## Table of elastic constant C44, elastic constant C13, elastic constant C33 and bulk modulus for crystals of space group R3m that contain sulfur

We calculated the elastic constant C44, elastic constant C13, elastic constant C33 and bulk modulus of 10 crystals of space group R3m that contain sulfur with LDA, using SIESTA. The table collects the results.

```
crystal     C44 (GPa)  C13 (GPa)  C33 (GPa)  bulk modulus (GPa)
Al4TeSe2S         9.7       13.6       38.1               33.21
In4TeSe2S        12.6       21.1       42.3               33.53
Ga4TeSe2S        11.1       15.6       38.8               34.66
GeSb2Te2S2       41.4       32.5       59.4               48.15
BiSbS3           40.5       32.9       60.2               50.97
NbS2             12.6       14.2       70.4               62.11
MgHgS2           13.2       47.9       88.9               64.52
WSeS             26.8       20.5       61.7               65.68
MgPbSeS          46.9       49.0      108.5               66.43
Zn2HgS3          20.5       52.2      137.3               73.67
```

The bulk modulus ranges from 33.21 GPa for Al4TeSe2S up to 73.67 GPa for Zn2HgS3. Crystals with a higher elastic constant C33 mostly have a higher bulk modulus too. In4TeSe2S and Ga4TeSe2S go against this. In4TeSe2S has the higher elastic constant C33, 42.3 GPa to 38.8 GPa, while its bulk modulus of 33.53 GPa is lower than the 34.66 GPa of Ga4TeSe2S. In Al4TeSe2S 33.21 GPa, Ga4TeSe2S 34.66 GPa, In4TeSe2S 33.53 GPa, one element moves down its group, and the bulk modulus shows no steady trend. The 4 crystals that contain tellurium have a mean bulk modulus of 37.39 GPa. The others average 63.90 GPa.